For 17 point defects in crystals that contain nickel I ran PBE calculations in VASP 6.6.1. The table shows the resulting density of states near the Fermi level and defect formation energy.

| crystal | crystal structure | defect | DOS within 0.4 eV of the Fermi level (states/eV per atom) | defect formation energy (eV) |
|---|---|---|---|---|
| NiPtIr2Si4 | Pm | Pt vacancy, cell of 31 atoms | 0.248 | 2.764 |
| ZnNi | P4/mmm | Zn-on-Ni antisite, cell of 32 atoms | 0.403 | 1.119 |
| NiRu3 | P-6m2 | Ni vacancy, +1% biaxial strain in the (0001) plane, cell of 35 atoms | 1.075 | 2.030 |
| HfCoNiSi2 | I-4m2 | Si-on-Ni antisite, cell of 25 atoms | 0.567 | 1.395 |
| NiPdSi | P-62m | Si vacancy (next to 6 Ni and 3 Pd), cell of 26 atoms | 0.463 | 3.307 |
| Co4NiSi10 | C2/m | Si interstitial, cell of 31 atoms | 0.226 | 2.508 |
| MnCo2Ni | Pmm2 | Co vacancy (next to 6 Co, 4 Mn and 2 Ni), cell of 31 atoms | 1.430 | 1.708 |
| Al5Co4Ni | P4/m | Al vacancy (8-fold site), cell of 29 atoms | 0.507 | 3.024 |
| CoNiSi2 | P2_1 | Si vacancy (next to 4 Co, 3 Ni and 6 Si), cell of 31 atoms | 0.351 | 0.586 |
| CoNiSi4 | Imma | Co-on-Ni antisite (site 1 of 2), cell of 24 atoms | 0.236 | -0.268 |
| Co2NiSi6 | Immm | Si vacancy (4-fold site), cell of 35 atoms | 0.321 | 2.078 |
| La2ZnNiSb4 | P-4m2 | Zn vacancy, cell of 31 atoms | 0.469 | 0.075 |
| NiPd2PtSi4 | Pm | Pd vacancy (next to 2 Pd, 2 Pt and 6 Si), cell of 31 atoms | 0.299 | 2.044 |
| Al3NiCu2 | P2/m | Al vacancy (next to 4 Cu and 4 Ni), cell of 23 atoms | 0.272 | 1.353 |
| Fe5CoNi2Pd2 | P2/m | Ni-on-Pd antisite, cell of 30 atoms | 0.868 | 0.000 |
| Al4NiCu2 | R3m | Ni-on-Al antisite (site 2 of 4), cell of 28 atoms | 0.479 | -0.823 |
| Ni3RuSi8 | Cmmm | Ni interstitial, cell of 25 atoms | 0.283 | 0.091 |

I can't see any clear relation between the density of states near the Fermi level and the defect formation energy in this table. The defect energies are for neutral defects, with atoms exchanged with the pure elements.